# Elastic constant C44, bulk modulus, volume per atom and Young's modulus across crystals of space group Fd-3m

Each row is one of 8 crystals of space group Fd-3m. The columns give elastic constant C44, bulk modulus, volume per atom and Young's modulus. Every value was calculated with MACE-MPA-0+D3(BJ), using MACE.

```json
[
  {"crystal": "CO2", "C44 (GPa)": 215.51, "bulk modulus (GPa)": 296, "volume per atom (Å³)": 10.321, "Young's modulus (GPa)": 398},
  {"crystal": "La2Si2O7", "C44 (GPa)": 109.61, "bulk modulus (GPa)": 207, "volume per atom (Å³)": 11.266, "Young's modulus (GPa)": 268},
  {"crystal": "Sr2Ta2O7", "C44 (GPa)": 100.50, "bulk modulus (GPa)": 146, "volume per atom (Å³)": 13.926, "Young's modulus (GPa)": 215},
  {"crystal": "Ba2Ta2O7", "C44 (GPa)": 94.01, "bulk modulus (GPa)": 144, "volume per atom (Å³)": 15.153, "Young's modulus (GPa)": 196},
  {"crystal": "SiO2", "C44 (GPa)": 82.07, "bulk modulus (GPa)": 148, "volume per atom (Å³)": 17.175, "Young's modulus (GPa)": 146},
  {"crystal": "Ta2Zn2O7", "C44 (GPa)": 63.18, "bulk modulus (GPa)": 146, "volume per atom (Å³)": 12.310, "Young's modulus (GPa)": 189},
  {"crystal": "GeO2", "C44 (GPa)": 47.40, "bulk modulus (GPa)": 103, "volume per atom (Å³)": 21.228, "Young's modulus (GPa)": 84},
  {"crystal": "SnO2", "C44 (GPa)": 18.12, "bulk modulus (GPa)": 65, "volume per atom (Å³)": 29.819, "Young's modulus (GPa)": 30}
]
```

The trend is positive. A higher elastic constant C44 usually comes with a higher bulk modulus. Compare Sr2Ta2O7 with SiO2. The elastic constant C44 of Sr2Ta2O7 is higher, at 100.50 GPa against 82.07 GPa. The bulk modulus of Sr2Ta2O7 is lower, at 146 GPa against 148 GPa. This breaks the trend. For bulk modulus, CO2 leads with 296 GPa. SnO2 comes last with 65 GPa.